# Volume per atom and density of crystals that contain niobium

Below you will find 13 crystals that contain niobium, together with their volume per atom and density. These numbers were calculated using tblite and GFN1-xTB. Bear in mind that the mean atomic mass needs no calculation of this kind, since it comes straight from the formula.

```json
[
  {"crystal": "NbSi3Ge3C (R3m)", "mean atomic mass (u)": 51, "volume per atom (Å³)": 18.79, "density (g/cm³)": 4.497},
  {"crystal": "NbMo3Se4S4 (P3m1)", "mean atomic mass (u)": 69, "volume per atom (Å³)": 18.16, "density (g/cm³)": 6.285},
  {"crystal": "NbW6 (Fmmm)", "mean atomic mass (u)": 171, "volume per atom (Å³)": 16.92, "density (g/cm³)": 16.768},
  {"crystal": "NbMoS3 (P2_1/m)", "mean atomic mass (u)": 57, "volume per atom (Å³)": 17.18, "density (g/cm³)": 5.510},
  {"crystal": "Nb15Al (Pm-3m)", "mean atomic mass (u)": 89, "volume per atom (Å³)": 18.32, "density (g/cm³)": 8.048},
  {"crystal": "NbMo2S6 (Cm)", "mean atomic mass (u)": 53, "volume per atom (Å³)": 16.90, "density (g/cm³)": 5.209},
  {"crystal": "NbSi4Ge2C3 (P3m1)", "mean atomic mass (u)": 39, "volume per atom (Å³)": 14.52, "density (g/cm³)": 4.420},
  {"crystal": "Nb15Ga (Pm-3m)", "mean atomic mass (u)": 91, "volume per atom (Å³)": 18.12, "density (g/cm³)": 8.381},
  {"crystal": "NbW6 (I4/mmm)", "mean atomic mass (u)": 171, "volume per atom (Å³)": 16.83, "density (g/cm³)": 16.854},
  {"crystal": "TiNbPd14 (Cmmm)", "mean atomic mass (u)": 102, "volume per atom (Å³)": 15.51, "density (g/cm³)": 10.913},
  {"crystal": "NbWMo2S8 (P3m1)", "mean atomic mass (u)": 60, "volume per atom (Å³)": 17.15, "density (g/cm³)": 5.851},
  {"crystal": "NbW7 (C2/m)", "mean atomic mass (u)": 172, "volume per atom (Å³)": 16.70, "density (g/cm³)": 17.150},
  {"crystal": "NbSi7C8 (R3m)", "mean atomic mass (u)": 24, "volume per atom (Å³)": 11.60, "density (g/cm³)": 3.451}
]
```

There is a tendency here: the higher the mean atomic mass, the higher the density. It does not hold for every pair. A useful rule is that density equals the mean atomic mass divided by the volume per atom. For a mass in u and a volume in Å³, multiply by 1.6605 to obtain g/cm³. The mean density is 14.156 g/cm³ for the 4 crystals that contain tungsten, and 6.302 g/cm³ for those that do not. The density ranges from 3.451 g/cm³ for NbSi7C8 up to 17.150 g/cm³ for NbW7.